Listed below are the minimum direct gaps of 6 crystals of two elements. The numbers come from calculations with vdW-DF3-opt2 as the method and Quantum ESPRESSO 7.5 as the code. Before these calculations, the crystal structures had been relaxed with r2SCAN. Mean atomic masses were worked out from the formulas and do not depend on the method of calculation.

```
crystal  structure  mean atomic mass (u)  minimum direct gap (eV)
In3Ru     P4_2/mnm                111.38                     0.55
Ta2S5         C2/c                 74.60                     0.55
Nb2S5         C2/c                 49.44                     0.43
BAs           R-3m                 42.87                     2.00
V2O5          Pmmn                 25.98                     2.13
BP            R-3m                 20.89                     2.46
```

Of all crystals in the table, BP has the largest minimum direct gap, at 2.46 eV, and Nb2S5 the smallest, at 0.43 eV. The mean atomic mass and the minimum direct gap move mostly in opposite directions: a higher mean atomic mass usually goes with a smaller minimum direct gap. The mean atomic mass of In3Ru is higher than that of Nb2S5, 111.38 u compared with 49.44 u, and still its minimum direct gap is larger: 0.55 eV for In3Ru, 0.43 eV for Nb2S5.